Consider the 12 fluorine interstitials in crystals that contain oxygen in the table below, whose maximum shift of a host atom and maximum gap near the Fermi level have been obtained from PBE calculations run in the unnamed plane-wave code.

| crystal | crystal structure | defect | max. shift of a host atom (Å) | max. gap near the Fermi level (eV) |
|---|---|---|---|---|
| Li2MgMn3O8 | R-3m | F interstitial, cell of 29 atoms | 0.2 | 0.823 |
| SnO2 | P4_2/nmc | F interstitial, cell of 25 atoms | 0.3 | 0.506 |
| Ba4Cu2S3O3 | Cm | F interstitial, cell of 37 atoms | 0.3 | 0.276 |
| Al2O3 | C2/m | F interstitial, cell of 31 atoms | 0.5 | 4.443 |
| Si2GeO6 | C2 | F interstitial, cell of 37 atoms | 0.6 | 3.991 |
| TiSn3O8 | C222 | F interstitial, cell of 37 atoms | 0.6 | 1.605 |
| HfO2 | P2_1/c | F interstitial, cell of 25 atoms | 0.7 | 3.613 |
| GeO2 | P4_2/mnm | F interstitial, cell of 25 atoms | 0.8 | 1.171 |
| La2Ti2O7 | Cmc2_1 | F interstitial, cell of 45 atoms | 0.9 | 2.177 |
| RbNaH2O2 | Pm | F interstitial, +1% biaxial strain in the (001) plane, cell of 37 atoms | 1.2 | 2.946 |
| FeBiSO2 | P4mm | F interstitial, cell of 31 atoms | 1.2 | 0.636 |
| MgZn3O4 | Pm-3m | F interstitial, cell of 33 atoms | 1.8 | 0.800 |

The maximum gap near the Fermi level does not follow the maximum shift of a host atom in any obvious way here. The maximum shift of a host atom is largest for the F interstitial in MgZn3O4, at 1.8 Å, and smallest for the F interstitial in Li2MgMn3O8, at 0.2 Å.